## Table of net spin moment per atom, density of states near the Fermi level and degree of spin polarisation near the Fermi level for crystals that contain cobalt

Here we list net spin moment per atom, density of states near the Fermi level and degree of spin polarisation near the Fermi level for 7 crystals that contain cobalt. The calculations used LAK and were run in VASP 6.6.1.

```json
[
  {"crystal": "CoNi3 (Cu3Au type)", "net moment per atom (μB)": 1.096, "DOS within 0.2 eV of the Fermi level (states/eV per atom)": 1.428, "degree of spin polarisation (%)": 85},
  {"crystal": "AlCoPt (half-Heusler)", "net moment per atom (μB)": 0.749, "DOS within 0.2 eV of the Fermi level (states/eV per atom)": 1.246, "degree of spin polarisation (%)": 72},
  {"crystal": "AlCoNi (half-Heusler)", "net moment per atom (μB)": 0.735, "DOS within 0.2 eV of the Fermi level (states/eV per atom)": 1.147, "degree of spin polarisation (%)": 66},
  {"crystal": "CoNi2Pt (C2/m)", "net moment per atom (μB)": 1.010, "DOS within 0.2 eV of the Fermi level (states/eV per atom)": 0.799, "degree of spin polarisation (%)": 65},
  {"crystal": "Fe3Co2Pt (P4/mmm)", "net moment per atom (μB)": 2.225, "DOS within 0.2 eV of the Fermi level (states/eV per atom)": 0.461, "degree of spin polarisation (%)": 48},
  {"crystal": "NbCo2Ir (Heusler)", "net moment per atom (μB)": 1.163, "DOS within 0.2 eV of the Fermi level (states/eV per atom)": 0.889, "degree of spin polarisation (%)": 22},
  {"crystal": "NbCo2Pt (Heusler)", "net moment per atom (μB)": 0.939, "DOS within 0.2 eV of the Fermi level (states/eV per atom)": 0.679, "degree of spin polarisation (%)": 3}
]
```

Crystals with a higher degree of spin polarisation near the Fermi level mostly have a higher density of states near the Fermi level as well. There are exceptions. One exception is CoNi2Pt. It has a higher degree of spin polarisation near the Fermi level than NbCo2Ir (65 % against 22 %), but its density of states near the Fermi level is lower (0.799 states/eV per atom against 0.889 states/eV per atom). The highest degree of spin polarisation near the Fermi level belongs to CoNi3 (85 %). The lowest degree of spin polarisation near the Fermi level belongs to NbCo2Pt (3 %). The 3 crystals that contain nickel have a mean degree of spin polarisation near the Fermi level of 72 %. The others have a mean of 36 %.